Using VASP 6.6.1 and rVV10, I worked out the mean nearest-neighbour distance, formation energy and density of 16 crystals that contain selenium. The results are gathered in the table. Unlike the other values, the mean atomic mass comes straight from the chemical formula.

| crystal | structure | mean nearest-neighbour distance (Å) | mean atomic mass (u) | formation energy (eV/atom) | density (g/cm³) |
|---|---|---|---|---|---|
| Ge4TeSeO2 | Pm | 2.2716 | 66.1 | -0.64 | 4.934 |
| Ge4TeSe2S | Pm | 2.5888 | 76.0 | -0.23 | 4.892 |
| CdSnSe2 | P4/mmm | 2.9742 | 97.3 | -0.47 | 6.133 |
| NbWSe3S | Pmm2 | 2.5432 | 91.0 | -0.72 | 7.021 |
| Ge4TeSeS2 | Pm | 2.5603 | 70.2 | -0.27 | 4.654 |
| ReSnSeS3 | P3m1 | 2.5502 | 80.0 | -0.24 | 6.012 |
| Se2C | Pa-3 | 1.7188 | 56.7 | 0.68 | 3.240 |
| InSbTe2Se | R3m | 2.9929 | 114.2 | -0.24 | 6.011 |
| Bi8TeSe3 | P3m1 | 3.0953 | 169.7 | -0.14 | 8.386 |
| CdGeSe2 | P4/mmm | 2.8812 | 85.7 | -0.37 | 5.940 |
| GeSnSeS3 | P3m1 | 2.5820 | 61.1 | -0.31 | 4.442 |
| GePbSe2 | P4/mmm | 3.0197 | 109.4 | -0.37 | 6.588 |
| PtSnSe2S2 | P3m1 | 2.5944 | 89.3 | -0.38 | 6.500 |
| Ge3PbSe4 | Pm | 2.6420 | 92.6 | -0.26 | 5.610 |
| Ga2TeSe2 | R-3m | 2.6592 | 85.0 | -0.30 | 5.665 |
| Se2C | Pna2_1 | 1.7191 | 56.7 | 0.68 | 3.268 |

Of all the crystals in the table, Bi8TeSe3 has the largest mean nearest-neighbour distance, 3.0953 Å. The smallest mean nearest-neighbour distance, 1.7188 Å, belongs to Se2C (Pa-3). Crystals with a larger mean nearest-neighbour distance mostly turn out to have a higher mean atomic mass as well. Ge4TeSe2S and NbWSe3S break the pattern. With 2.5888 Å, Ge4TeSe2S has the larger mean nearest-neighbour distance (against 2.5432 Å for NbWSe3S), while its mean atomic mass of 76.0 u is lower than the 91.0 u of NbWSe3S. A second exception involves CdGeSe2 and Ge3PbSe4: CdGeSe2 has the larger mean nearest-neighbour distance (2.8812 Å against 2.6420 Å), yet its mean atomic mass of 85.7 u is lower than the 92.6 u of Ge3PbSe4.